**Work function and density of states near the Fermi level of films that contain niobium**

The table below lists the work function and density of states near the Fermi level of 16 films that contain niobium, calculated with r2SCAN in the unnamed plane-wave code. Each crystal structure was first relaxed with PBEsol, and the calculations were then performed on the relaxed structures.

| crystal | crystal structure | film | work function (eV) | DOS within 0.2 eV of the Fermi level (states/eV per atom) |
|---|---|---|---|---|
| NbVO4(110) | I4_1md | 7.0 Å | 5.53 | 0.27 |
| TaNb2WO8(010) | Cmm2 | 7.0 Å | 4.97 | 0.45 |
| Ta2NbN3(10-10) | P-62c | 13.5 Å | 4.52 | 0.31 |
| Ta5Nb2W5Mo3(100) | – | 8 Å, Nb at the surface | 3.96 | 1.01 |
| ZrNbN2(11-20) | P-6m2 | 9.1 Å | 3.91 | 0.49 |
| Nb5V2(100) | C2/m | 9.3 Å | 3.85 | 1.10 |
| TiTa2NbO8(010) | Imm2 | 6.9 Å | 3.74 | 0.25 |
| HfTaNbC3(11-20) | P3m1 | 9.5 Å | 3.70 | 0.32 |
| Ti3Nb3Bi2(10-10) | R32 | 10.8 Å | 3.67 | 0.89 |
| HfNbCN(11-20) | R3m | 6.3 Å | 3.51 | 0.40 |
| ZrHfTa2NbC5(010) | Imm2 | 6.8 Å | 3.41 | 0.21 |
| HfTa2Nb3C3(11-20) | – | 9 Å, Hf at the surface | 3.24 | 0.49 |
| Ta2Nb3CN4(110) | I4/mmm | 8.8 Å | 3.14 | 0.44 |
| Nb5CN4(110) | I4/m | 14.8 Å | 3.11 | 0.37 |
| ZrTiNbN3(11-20) | P3m1 | 6.2 Å | 2.94 | 0.49 |
| Hf2Ti2NbN5(010) | Imm2 | 6.6 Å | 2.42 | 0.42 |

The highest density of states near the Fermi level here is that of Nb5V2(100), 1.10 states/eV per atom, and the lowest is found for ZrHfTa2NbC5(010), 0.21 states/eV per atom. The work function and the density of states near the Fermi level do not appear to be related in any clear way for these crystals. Compare TiTa2NbO8(010) and Ti3Nb3Bi2(10-10). Their work functions are close, 3.74 eV and 3.67 eV, yet their densities of states near the Fermi level are not: 0.25 states/eV per atom for TiTa2NbO8(010) against 0.89 states/eV per atom for Ti3Nb3Bi2(10-10).